Calculated transverse speed of sound, elastic constant C12, elastic constant C44 and Young's modulus for crystals of four elements

We calculated transverse speed of sound, elastic constant C12, elastic constant C44 and Young's modulus for 9 crystals of four elements. The method was PET-OMat-S and the program was UPET. The results are collected in the table below.

```
crystal              transverse speed of sound (km/s)  C12 (GPa)  C44 (GPa)  Young's modulus (GPa)
ZrHf2CN2 (P-3m1)                                  3.7        134      165.2                    372
Al2Ga6AsP7 (P3m1)                                 3.5         51       39.1                    116
MgZrTlAg (F-43m)                                  1.6         68       35.3                     57
AlInCdO4 (R3m)                                    2.7        104       34.5                    118
AlCd2AgO4 (I-42m)                                 2.0         97       31.6                     64
Li2MgMnPd4 (R-3m)                                 2.2         69       29.9                     92
Al4Ga4Sb5As3 (P3m1)                               2.6         34       25.5                     76
InBSbN (P3m1)                                     2.6         58       23.8                    104
MnZnSeS (R3m)                                     2.1         47       21.5                     64
```

The highest Young's modulus in this set belongs to ZrHf2CN2, and the lowest Young's modulus belongs to MgZrTlAg. Their values are 372 GPa and 57 GPa. On the whole, a higher transverse speed of sound goes with a higher Young's modulus in this table. A few crystals may not follow this. Al2Ga6AsP7 and AlInCdO4 go against this tendency. Al2Ga6AsP7 has the higher transverse speed of sound of the two (3.5 km/s and 2.7 km/s), but its Young's modulus of 116 GPa is lower than that of AlInCdO4, which is 118 GPa.